# Crystals of space group R-3 and their maximum zone-centre phonon frequency without LO shift, shear modulus and Debye temperature

Here are 15 crystals of space group R-3. The columns show maximum zone-centre phonon frequency without LO shift, shear modulus and Debye temperature. These are calculated values. The method is PBE, and the program is the unnamed code.

```
crystal    max. phonon at Γ, no LO shift (cm⁻¹)  shear modulus (GPa)  elastic Debye temperature (K)
HfCoO3                                    631.8                46.50                         354.04
GaInSe3                                   200.0                15.75                         192.04
GaInO3                                    609.7                68.60                         472.88
Li2NbSbO6                                 796.5                97.40                         658.48
MgSnO3                                    597.3                73.26                         537.04
MgGeO3                                    665.1                92.21                         673.54
MgTiO3                                    689.3                83.92                         711.80
Li2TaAsO6                                 833.7               112.38                         655.95
La2FeBiO6                                 527.2                39.08                         318.08
Li2TaSbO6                                 815.1               102.49                         598.84
HfNiO3                                    636.2                65.19                         415.74
Sc3GaO6                                   625.1                73.45                         608.32
GaInS3                                    331.7                24.87                         286.73
Li2NbBiO6                                 721.6                74.63                         518.72
Li2NbVO6                                  839.2                99.46                         743.78
```

A higher maximum zone-centre phonon frequency without LO shift mostly goes with a higher shear modulus. The link is not strict. An exception is HfCoO3 compared with MgSnO3. Its maximum zone-centre phonon frequency without LO shift is higher: 631.8 cm⁻¹ versus 597.3 cm⁻¹. Its shear modulus is lower: 46.50 GPa versus 73.26 GPa. Group the crystals by whether they contain indium. The 3 that do average 380.5 cm⁻¹ in maximum zone-centre phonon frequency without LO shift. The others average 698.2 cm⁻¹.